I ran vdW-DF-cx calculations in SIESTA 5.4.2 for 12 single layers, and the table gives the resulting net spin moment per atom, mean nearest-neighbour distance and work function.

| crystal | net moment per atom (μB) | mean nearest-neighbour distance (Å) | work function (eV) |
|---|---|---|---|
| VSnS4 | 0.1 | 2.4158 | 5.9 |
| VPt2S6 | 0.1 | 2.3947 | 5.8 |
| VMoSe4 | 0.1 | 2.5174 | 5.5 |
| VPt2Se6 | 0.1 | 2.5390 | 5.3 |
| VPt2Te6 | 0.2 | 2.7153 | 4.7 |
| CoO2 | 0.3 | 1.8666 | 7.7 |
| NiCuBr4 | 0.5 | 2.5344 | 6.1 |
| V2FeO6 | 0.5 | 1.9134 | 6.7 |
| CoNiBr4 | 0.8 | 2.5410 | 5.8 |
| Mn2FeO6 | 0.9 | 1.8918 | 7.3 |
| CoCl2 | 1.0 | 2.4119 | 6.1 |
| FeNiBr4 | 1.0 | 2.5575 | 5.3 |

There is a general tendency for the mean nearest-neighbour distance to be smaller in crystals whose work function is larger, with some departures. One departure from the trend: NiCuBr4 has a larger work function than VPt2S6 (6.1 eV versus 5.8 eV), while its mean nearest-neighbour distance is larger (2.5344 Å versus 2.3947 Å).